### Table of crystals of three elements with band gap and elastic constant C12

Below are band gap and elastic constant C12 for 14 crystals of three elements. All numbers come from our own PBE+D3(BJ) calculations in GPAW.

| crystal | structure | band gap (eV) | C12 (GPa) |
|---|---|---|---|
| YScCl6 | R3 | 3.9 | 18.31 |
| Al3AsP2 | P3m1 | 1.3 | 53.69 |
| GaIn3P4 | P-43m | 0.8 | 55.06 |
| Hf3Se5S | P3m1 | 0.3 | 24.73 |
| ReSnS4 | P-6m2 | 0.0 | 93.06 |
| ZrSnTe4 | P-3m1 | 0.0 | 21.85 |
| ReSeS | P-6m2 | 0.0 | −2.98 |
| ZrSnSe4 | P-3m1 | 0.2 | 26.37 |
| HfSnS4 | P-3m1 | 0.9 | 30.28 |
| TiPBr | P3m1 | 1.1 | 23.08 |
| Ge2CO2 | I-4m2 | 1.4 | 4.92 |
| ZrTiS4 | P-3m1 | 0.0 | 27.58 |
| SnTeSe | P3m1 | 0.0 | 39.38 |
| Mg2PBr | R3m | 0.5 | 40.41 |

For the elastic constant C12, ReSnS4 leads the table with 93.06 GPa, and ReSeS comes last with −2.98 GPa. We find no clear link between the elastic constant C12 and the band gap for these crystals. PBE+D3(BJ) usually gives band gaps smaller than those measured.